For 8 films that contain tin I ran PBEsol calculations in the unnamed code to get the mean nearest-neighbour distance and surface energy. The values are in the table.

| crystal | crystal structure | film | mean nearest-neighbour distance (Å) | surface energy (J/m²) |
|---|---|---|---|---|
| Sn4Pb(100) | I-4m2 | 4.7 Å | 2.9715 | 0.4 |
| SnSb(100) | I-4m2 | 11.9 Å | 2.9310 | 0.3 |
| Ti2ZnSn(110) | Pmmm | 7.1 Å | 2.7555 | 1.4 |
| AuSn2(001) | Pbca | 5.9 Å | 2.6689 | 0.5 |
| TiSnSe(11-20) | P3m1 | 6.7 Å | 2.5587 | 0.8 |
| Sr2SnO4(110) | Cmce | 7.8 Å | 2.1077 | 1.1 |
| Sn3N4(0001) | P6_3/m | 5.2 Å | 2.0103 | 1.7 |
| Ti2GeSnO8(010) | Immm | 9.8 Å | 1.8977 | 1.1 |

As a rough rule, a higher surface energy comes with a smaller mean nearest-neighbour distance in these crystals. Compare Ti2ZnSn(110) and TiSnSe(11-20). The surface energy of Ti2ZnSn(110) is higher (1.4 J/m² against 0.8 J/m²), and still its mean nearest-neighbour distance is larger (2.7555 Å against 2.5587 Å). Sn3N4(0001) has the highest surface energy in the table (1.7 J/m²), and SnSb(100) has the lowest surface energy (0.3 J/m²).